## Calculated effective hole mass, effective electron mass, minimum direct gap and volume per atom of crystals of two elements

Listed here are 9 crystals of two elements together with their effective hole mass, effective electron mass, minimum direct gap and volume per atom, each calculated with PW91 in SIESTA 5.4.2.

| crystal | hole mass (mₑ) | electron mass (mₑ) | minimum direct gap (eV) | volume per atom (Å³) |
|---|---|---|---|---|
| Cs2S3 (Cmc2_1) | 3.39 | 0.678 | 1.4 | 35.875 |
| HfO2 (P2_1/c) | 2.40 | 1.415 | 4.0 | 11.757 |
| NaI (CsCl type) | 0.77 | 0.246 | 2.8 | 32.622 |
| MgO (wurtzite) | 0.94 | 0.328 | 3.2 | 12.339 |
| NaI (rock salt) | 0.81 | 0.288 | 3.8 | 34.720 |
| CdS (P6_3mc) | 0.31 | 0.122 | 1.2 | 26.315 |
| MgCl2 (rutile) | 1.59 | 0.367 | 4.3 | 22.891 |
| MgS (P6_3mc) | 0.75 | 0.248 | 3.3 | 23.683 |
| MgF2 (rutile) | 3.21 | 0.523 | 6.6 | 11.589 |

On the whole, the volume per atom is smaller where the minimum direct gap is larger, though the tendency is not strict. Comparing NaI (rock salt) with MgO gives a counterexample. The minimum direct gap is larger for NaI (rock salt) (3.8 eV against 3.2 eV), while the volume per atom is larger (34.720 Å³ against 12.339 Å³).